Properties of sheets that contain cadmium: layer spacing, band gap, ionisation energy and energy above the bulk

This table collects calculated layer spacing, band gap, ionisation energy and energy above the bulk for 6 sheets that contain cadmium. All values come from LDA calculations carried out in CP2K.

```
crystal	form	layer spacing (Å)	band gap (eV)	ionisation energy (eV)	energy above the bulk (J/m²)
CdI2	2 layers	6.7251	2.255	6.38	0.122
CdBiClO2	2 layers	5.8280	2.953	7.15	0.859
ZnCdBr2Cl2	2 layers	5.9084	3.201	7.35	0.129
CdBr2	2 layers	6.1151	2.961	7.40	0.133
CdCl2	3 layers	5.6029	3.372	8.05	0.144
MgCdCl4	2 layers	5.6218	3.995	8.20	0.151
```

The ionisation energy ranges from 6.38 eV for CdI2 to 8.20 eV for MgCdCl4. A larger band gap generally goes with a higher ionisation energy in this table, with some exceptions. Compared with CdBr2, ZnCdBr2Cl2 has the larger band gap (3.201 eV against 2.961 eV) and yet the lower ionisation energy (7.35 eV against 7.40 eV).